# Calculated lattice parameter c and band gap for crystals of space group C222 that contain oxygen

Each row is one of 11 crystals of space group C222 that contain oxygen, and the columns give the lattice parameter c and band gap. The numbers are calculated, using r2SCAN as implemented in VASP.

| crystal | c (Å) | band gap (eV) |
|---|---|---|
| ZrHf2NbO8 | 5.6423 | 0.0 |
| TaNbV2O8 | 5.4975 | 0.0 |
| ZrHfTi2O8 | 5.5066 | 2.7 |
| Hf3SnO8 | 5.6152 | 4.8 |
| Ti2NbVO8 | 5.4221 | 0.0 |
| Ti2SnO6 | 6.4019 | 4.1 |
| ZrHf2SiO8 | 5.4876 | 4.5 |
| Ti2NbMoO8 | 5.4973 | 0.0 |
| ScNb2GaO8 | 5.4566 | 2.5 |
| Hf2NbMoO8 | 5.6223 | 0.6 |
| Ti2NbWO8 | 5.5698 | 0.0 |

Sorting by lattice parameter c tells you little about the band gap. The two don't follow each other in any obvious way in this set.

Whether all of these crystals can be made is not something these calculations show. Some exist only on paper.